Band gap, electron affinity and ionisation energy of films with (010) faces

We ran LDA calculations in CP2K for 10 films with (010) faces. The table gives the resulting band gap, electron affinity and ionisation energy for each of them. The crystal structures had been relaxed with PBEsol before these calculations.

```
crystal	crystal structure	film	band gap (eV)	electron affinity (eV)	ionisation energy (eV)
GaInN2(010)	–	12 Å, In at the surface	0.5	4.949	5.5
Ga5InAs6(010)	Cm	18.2 Å	0.6	4.337	4.9
Cd2SnO4(010)	Pbam	10.0 Å	0.6	5.707	6.3
Ga4SbAsP2(010)	Cm	10.0 Å	0.7	4.410	5.1
Ga2In2BiP3(010)	Cm	4.1 Å	1.4	3.844	5.3
AlIn2Sb2P(010)	Cm	4.4 Å	1.5	3.825	5.3
Al2In2As3P(010)	Cm	4.1 Å	1.7	3.815	5.5
Ga2S3(010)	Cc	6.4 Å	1.9	4.159	6.1
Cd3HgTe4(010)	Cm	4.6 Å	2.2	3.418	5.6
La2ScInO6(010)	P2_1/c	8.5 Å	2.6	3.417	6.0
```

- Cd2SnO4(010) has the largest electron affinity of all entries (5.707 eV), while La2ScInO6(010) has the smallest (3.417 eV).
- In most cases, the crystal with the larger electron affinity has the smaller band gap.
- An exception: Ga2S3(010) has an electron affinity of 4.159 eV and AlIn2Sb2P(010) one of 3.825 eV, so the electron affinity of Ga2S3(010) is larger. Even so, the band gap of Ga2S3(010) (1.9 eV) is larger than that of AlIn2Sb2P(010) (1.5 eV).